**Films with (10-10) faces compared by ionisation energy, electron affinity and band gap**

Here we compare 10 films with (10-10) faces. For each one the table gives the ionisation energy, electron affinity and band gap. The values come from PW91 calculations in VASP. Before these calculations we relax all structures with PBEsol.

```
crystal,crystal structure,film,ionisation energy (eV),electron affinity (eV),band gap (eV)
LiGaS2(10-10),P-3m1,12.2 Å,6.309,4.860,1.4
ZnO(10-10),wurtzite,8.4 Å,5.826,4.767,1.1
Al6SbAs3P2(10-10),P31m,6.0 Å,5.398,4.514,0.9
CdPb2SeS2(10-10),P-3m1,10.7 Å,4.968,4.345,0.6
Al2S3(10-10),R-3c,7.0 Å,6.283,4.057,2.2
Al2Ga3InSb6(10-10),P31m,19.7 Å,4.610,4.004,0.6
Si(10-10),P6_3/mmc,"9.9 Å, H-capped",4.639,3.821,0.8
NaS(10-10),P-62m,17.6 Å,3.720,3.396,0.3
SiC(10-10),P6_3mc,"10.7 Å, H-capped",5.067,2.468,2.6
BeO(10-10),wurtzite,18.7 Å,7.144,1.394,5.7
```

The table shows a trend. The ionisation energy is usually higher in crystals whose band gap is larger. An exception is SiC(10-10) against LiGaS2(10-10): SiC(10-10) has the larger band gap of the two (2.6 eV against 1.4 eV), yet its ionisation energy of 5.067 eV is lower than that of LiGaS2(10-10) (6.309 eV).